## Results for crystals that contain oxygen: band gap and volume per atom

The table lists band gap and volume per atom for 8 crystals that contain oxygen, calculated with r2SCAN+rVV10 in VASP 6.6.1.

```
crystal,structure,band gap (eV),volume per atom (Å³)
Li3NbO4,I-43m,4.421,9.1
SiSnPb2O8,Immm,0.396,11.9
LaFeO3,P4mm,1.588,11.9
LaAl2BiO6,P-3m1,2.537,13.1
Rb2Al2Sb2O7,P-3m1,3.847,17.7
TaSbO5,I4mm,2.523,18.3
WSnO5,I4mm,2.568,18.5
PbO,zinc blende,0.530,21.7
```

From these data, no systematic connection between band gap and volume per atom can be stated. The largest volume per atom in the table belongs to PbO (21.7 Å³), the smallest to Li3NbO4 (9.1 Å³). The band gap is almost equal for LaAl2BiO6 (2.537 eV) and TaSbO5 (2.523 eV). The volume per atom, however, differs clearly: 13.1 Å³ against 18.3 Å³.